Calculated with r2SCAN in VASP 6.6.1, the density of states near the Fermi level and work function of 9 films with (0001) faces are listed here. The structures used here had been relaxed with PBEsol.

```
crystal        crystal structure                     film  DOS within 0.2 eV of the Fermi level (states/eV per atom)  work function (eV)
TiNbSi4(0001)                  –   9 Å, Ti at the surface                                                       0.68               3.863
Zr3N2(0001)                 R-3c                    5.2 Å                                                       0.95               4.561
Ca2La3(0001)                   –  15 Å, Ca at the surface                                                       2.14               3.185
CoNi2(0001)                P-3m1                   18.0 Å                                                       0.98               4.748
ReW3(0001)                  R-3m                    4.5 Å                                                       1.13               4.088
PtIr3(0001)             P6_3/mmc                    4.5 Å                                                       1.19               5.486
GaFe3(0001)             P6_3/mmc                    6.2 Å                                                       0.85               4.772
PdRu2(0001)                    –  13 Å, Pd at the surface                                                       1.01               4.978
NbMoSi4(0001)                  –   9 Å, Mo at the surface                                                       0.57               4.397
```

The largest work function is that of PtIr3(0001), at 5.486 eV, and the smallest is that of Ca2La3(0001), at 3.185 eV. Across these crystals, work function and density of states near the Fermi level appear unrelated.